For 6 films that contain palladium, the mean nearest-neighbour distance, density of states near the Fermi level and work function were calculated with PBEsol using the unnamed plane-wave code, and the results are collected in the table below.

| crystal | crystal structure | film | mean nearest-neighbour distance (Å) | DOS within 0.2 eV of the Fermi level (states/eV per atom) | work function (eV) |
|---|---|---|---|---|---|
| Pd2Pt7(0001) | P-31m | 13.5 Å | 2.747 | 2.1 | 5.8 |
| Ag3Pd(311) | – | 10 Å, Pd at the surface | 2.737 | 0.4 | 4.9 |
| PdTe(11-20) | – | 10 Å, Pd at the surface | 2.686 | 0.6 | 4.7 |
| Fe2Pd3Te5(11-20) | – | 10 Å, Fe at the surface | 2.591 | 0.8 | 4.6 |
| YPd2Ge2(100) | I4/mmm | 6.3 Å | 2.562 | 0.8 | 4.3 |
| NiPdGe2(010) | P2_1/m | 5.3 Å | 2.339 | 0.4 | 4.5 |

There is a general tendency for the work function to rise with the mean nearest-neighbour distance: a larger mean nearest-neighbour distance mostly goes with a larger work function. Compare YPd2Ge2(100) with NiPdGe2(010): YPd2Ge2(100) has the larger mean nearest-neighbour distance (2.562 Å against 2.339 Å) but the smaller work function (4.3 eV against 4.5 eV). Of the crystals in the table, Pd2Pt7(0001) has the largest mean nearest-neighbour distance (2.747 Å) and NiPdGe2(010) the smallest mean nearest-neighbour distance (2.339 Å).